### Calculated formation energy, density and mean nearest-neighbour distance for crystals of three elements

The table lists formation energy, density and mean nearest-neighbour distance for 16 crystals of three elements, calculated with PBE in VASP. The mean atomic mass column follows directly from each formula and was not calculated.

| crystal | structure | mean atomic mass (u) | formation energy (eV/atom) | density (g/cm³) | mean nearest-neighbour distance (Å) |
|---|---|---|---|---|---|
| LaCo2As2 | I4/mmm | 81.32 | -0.76 | 7.751 | 2.52 |
| YCo4Si | P-6m2 | 58.79 | -0.36 | 7.117 | 2.46 |
| ScCoSn | Fmmm | 74.20 | -0.27 | 6.838 | 2.69 |
| LaInGe | P-6m2 | 108.79 | -0.56 | 6.796 | 2.93 |
| GaInO3 | cubic perovskite | 46.51 | -1.08 | 6.750 | 2.09 |
| Sn3PbTe4 | Pm-3m | 134.22 | -0.32 | 6.664 | 3.22 |
| GeSn6C5 | P31m | 70.41 | 0.74 | 6.420 | 2.24 |
| CaMn2Ge2 | I4/mmm | 59.04 | -0.35 | 5.581 | 2.57 |
| ZrTiO4 | P4/nbm | 33.85 | -3.22 | 5.220 | 1.93 |
| Zn2CdSe3 | Cc | 80.01 | -0.67 | 5.210 | 2.51 |
| ScCoSi | Fmmm | 43.99 | -0.38 | 4.977 | 2.48 |
| Si6SnC7 | I-4m2 | 26.52 | -0.07 | 3.921 | 1.92 |
| Al5GaN6 | P31m | 24.06 | -1.25 | 3.693 | 1.91 |
| Al2SbP | Pmn2_1 | 51.67 | -0.35 | 3.420 | 2.46 |
| Be2SeS | P-4m2 | 32.26 | -0.91 | 3.369 | 2.16 |
| SiGeO4 | P6_3mc | 27.45 | -2.14 | 2.374 | 1.64 |

The mean nearest-neighbour distance and the mean atomic mass largely follow each other: a larger mean nearest-neighbour distance usually comes with a higher mean atomic mass. The trend does not hold for ScCoSi and GeSn6C5. With 2.48 Å against 2.24 Å, the mean nearest-neighbour distance of ScCoSi is larger, while its mean atomic mass, 43.99 u against 70.41 u, is lower.

The mean nearest-neighbour distance is larger for ScCoSn (2.69 Å) than for LaCo2As2 (2.52 Å), but the mean atomic mass is lower for ScCoSn (74.20 u) than for LaCo2As2 (81.32 u), so this pair is another exception. The mean nearest-neighbour distance is largest for Sn3PbTe4, at 3.22 Å, and smallest for SiGeO4, at 1.64 Å.